Calculated values of density of states near the Fermi level and work function for 9 films with (10-10) faces are collected in the table. The calculations used r2SCAN+rVV10 in VASP. The crystal structures were relaxed beforehand with another method, r2SCAN.

| crystal | crystal structure | film | DOS within 0.2 eV of the Fermi level (states/eV per atom) | work function (eV) |
|---|---|---|---|---|
| NbN(10-10) | NiAs type | 12.8 Å | 0.3 | 3.790 |
| ZrTi2N3(10-10) | P-3m1 | 8.0 Å | 0.4 | 4.102 |
| RhPb(10-10) | P6/mmm | 11.4 Å | 0.6 | 4.159 |
| TiMoC2(10-10) | R-3m | 5.3 Å | 0.5 | 4.238 |
| RhB(10-10) | NiAs type | 5.8 Å | 0.2 | 4.484 |
| TaW6(10-10) | R-3 | 10.3 Å | 0.6 | 4.678 |
| NiAs(10-10) | NiAs type | 15.6 Å | 0.5 | 5.071 |
| IrRu(10-10) | P-3m1 | 9.4 Å | 1.3 | 5.224 |
| AlP(10-10) | NiAs type | 15.5 Å | 0.2 | 6.002 |

Here, knowing the density of states near the Fermi level of a crystal says little about its work function. The work function is largest for AlP(10-10) (6.002 eV) and smallest for NbN(10-10) (3.790 eV).